### Table of minimum optical phonon frequency, volume per atom, maximum zone-centre phonon frequency without LO shift and density for crystals of space group R-3m

What follows is a table of minimum optical phonon frequency, volume per atom, maximum zone-centre phonon frequency without LO shift and density for 19 crystals of space group R-3m, computed with LDA in SIESTA 5.4.2.

| crystal | min. optical phonon at Γ (cm⁻¹) | volume per atom (Å³) | max. phonon at Γ, no LO shift (cm⁻¹) | density (g/cm³) |
|---|---|---|---|---|
| CoPdO2 | 160.60 | 9.80 | 708.23 | 8.36 |
| CuPdO2 | 152.98 | 10.59 | 638.58 | 7.92 |
| ZrWC2 | 120.04 | 11.14 | 690.96 | 11.14 |
| InAuO2 | 93.45 | 14.35 | 645.09 | 9.95 |
| CoPdMo2Si2 | 128.49 | 15.23 | 325.91 | 7.51 |
| YAgO2 | 87.38 | 15.79 | 627.96 | 6.02 |
| NaCrS2 | 154.19 | 16.73 | 324.50 | 3.45 |
| LiAgCl2 | 99.23 | 17.73 | 305.17 | 4.35 |
| AuIrS2 | 72.67 | 18.44 | 473.19 | 10.21 |
| Ge2SeS | -69.53 | 20.42 | 208.01 | 5.21 |
| In2S3 | -67.89 | 21.15 | 290.91 | 5.12 |
| GeSb2Se4 | 38.82 | 23.94 | 198.79 | 6.26 |
| MgPbSe2 | 73.76 | 24.12 | 232.90 | 6.70 |
| Bi2S3 | 49.88 | 24.42 | 271.79 | 6.99 |
| TlBiS2 | 52.30 | 25.73 | 241.90 | 7.70 |
| Al2GeTe4 | 23.80 | 26.54 | 285.58 | 5.69 |
| LiSbTe2 | 70.21 | 27.10 | 226.69 | 5.88 |
| Sb2Te2Se | 54.53 | 29.63 | 183.94 | 6.47 |
| Bi2Te3 | 46.67 | 33.18 | 144.94 | 8.02 |

The volume per atom and the maximum zone-centre phonon frequency without LO shift mostly move in opposite directions here, with a larger volume per atom usually meaning a lower maximum zone-centre phonon frequency without LO shift. The tendency does not hold for Al2GeTe4 and Ge2SeS. Although Al2GeTe4 has a larger volume per atom (26.54 Å³ against 20.42 Å³), its maximum zone-centre phonon frequency without LO shift (285.58 cm⁻¹) is higher than that of Ge2SeS (208.01 cm⁻¹). Volumes from LDA usually come out slightly smaller than measured, so the densities are slightly too high. A negative number in the frequency column should be read as an imaginary frequency. Where one appears, the structure cannot be stable in this form.